# Calculated change in volume per atom and distance to the site's neighbours for point defects in crystals that contain zinc

The table below holds calculated values of change in volume per atom and distance to the site's neighbours for 9 point defects in crystals that contain zinc. All of them come from PET-OMat-S runs in UPET.

```json
[
  {"crystal": "K4ZnP2", "crystal structure": "R-3m", "defect": "Si-doped, cell of 28 atoms", "change in volume (%)": 1.5, "mean distance to neighbours (Å)": 2.313},
  {"crystal": "ZnCdSe2", "crystal structure": "P3m1", "defect": "Br-doped, cell of 36 atoms", "change in volume (%)": 0.8, "mean distance to neighbours (Å)": 2.843},
  {"crystal": "ZnHg4Se5", "crystal structure": "R3m", "defect": "25% Au", "change in volume (%)": -3.5, "mean distance to neighbours (Å)": 2.604},
  {"crystal": "HfZn2", "crystal structure": "cubic Laves", "defect": "Zr-doped, cell of 24 atoms", "change in volume (%)": 0.3, "mean distance to neighbours (Å)": 3.088},
  {"crystal": "Zn2SeS", "crystal structure": "R3m", "defect": "In-doped, cell of 28 atoms", "change in volume (%)": 2.5, "mean distance to neighbours (Å)": 2.593},
  {"crystal": "ZnWO4", "crystal structure": "P2/c", "defect": "6.25% N", "change in volume (%)": 0.4, "mean distance to neighbours (Å)": 2.070},
  {"crystal": "ZnCdO2", "crystal structure": "P3m1", "defect": "12.5% N, −2.4% biaxial strain in the (0001) plane", "change in volume (%)": 0.4, "mean distance to neighbours (Å)": 2.108},
  {"crystal": "MgZn3Te4", "crystal structure": "Amm2", "defect": "6.25% Sb, −0.75% biaxial strain in the (001) plane", "change in volume (%)": 0.3, "mean distance to neighbours (Å)": 2.622},
  {"crystal": "Mg3ZnO4", "crystal structure": "Pm-3m", "defect": "12.5% N", "change in volume (%)": 0.6, "mean distance to neighbours (Å)": 2.130}
]
```

Across these crystals, the distance to the site's neighbours does not follow the change in volume per atom in any clear way.